**Computed net spin moments per atom of crystals that contain iron**

We compute the net spin moments per atom of 14 crystals that contain iron with PBEsol, using SIESTA, and collect the results in the table. We derive the mean atomic mass from the formula, not from the calculations.

| crystal | mean atomic mass (u) | net moment per atom (μB) |
|---|---|---|
| FeNiGe2 (P6/mmm) | 64.9 | 0.3 |
| NbFeSn2O6 (P4/mmm) | 48.2 | 0.3 |
| Fe2Ni3 (C2/m) | 57.6 | 1.4 |
| Fe3Ge (Fm-3m) | 60.0 | 1.3 |
| FeNiPt2 (Pmm2) | 126.2 | 1.1 |
| Fe3Ni8Ru (C2/m) | 61.5 | 1.1 |
| Fe2Co5Ni (P4/mmm) | 58.1 | 1.7 |
| Fe8Ni3Cu (P-3m1) | 57.2 | 1.8 |
| Fe2PSe5 (I4_1/amd) | 67.2 | 0.0 |
| SrTiFe2O6 (R32) | 34.3 | 0.6 |
| MnFeBi2O6 (R3) | 62.5 | 0.7 |
| MgFe4NiO8 (F-43m) | 31.0 | 0.4 |
| ZrHfAl2Fe2 (P-62m) | 72.6 | 0.0 |
| TiFeNiO5 (Amm2) | 30.3 | 0.0 |

Across the table, the net spin moment per atom gives no clear guide to the mean atomic mass. The mean net spin moment per atom reaches 0.4 μB among the 5 crystals that contain oxygen and 1.0 μB among the rest.